### Calculated minimum optical phonon frequency, volume per atom, maximum zone-centre phonon frequency without LO shift and density of crystals that contain aluminium

What follows are 6 crystals that contain aluminium with their minimum optical phonon frequency, volume per atom, maximum zone-centre phonon frequency without LO shift and density. Every value comes from our own PET-OMat-S calculations in UPET 0.3.1.

\begin{tabular}{lrrrrr}
\hline
crystal & structure & min. optical phonon at Γ (cm⁻¹) & volume per atom (Å³) & max. phonon at Γ, no LO shift (cm⁻¹) & density (g/cm³) \\
\hline
Al2CO & I-42d & 260.67 & 11.4 & 785.7 & 3.0 \\
BaAl2 & cubic Laves & 98.78 & 26.0 & 205.2 & 4.1 \\
AlCo & P2\_13 & 127.50 & 12.1 & 398.9 & 5.9 \\
Al3Cu3Ag2 & C2/m & -67.11 & 14.7 & 308.6 & 6.9 \\
AlIn3Au2 & Cmmm & 30.51 & 23.1 & 231.3 & 9.2 \\
HfAlW & P-6m2 & -90.27 & 17.9 & 217.4 & 12.0 \\
\hline
\end{tabular}

The minimum optical phonon frequency ranges from −90.27 cm⁻¹ for HfAlW up to 260.67 cm⁻¹ for Al2CO. Where the minimum optical phonon frequency is higher, the density is usually lower. Take AlCo (minimum optical phonon frequency 127.50 cm⁻¹, density 5.9 g/cm³) and BaAl2 (minimum optical phonon frequency 98.78 cm⁻¹, density 4.1 g/cm³). The first has the higher minimum optical phonon frequency, but its density is higher, which goes against the trend.

Read the minus signs in the frequency column as imaginary frequencies. A structure that shows one is not stable in this form, however reasonable it looks otherwise.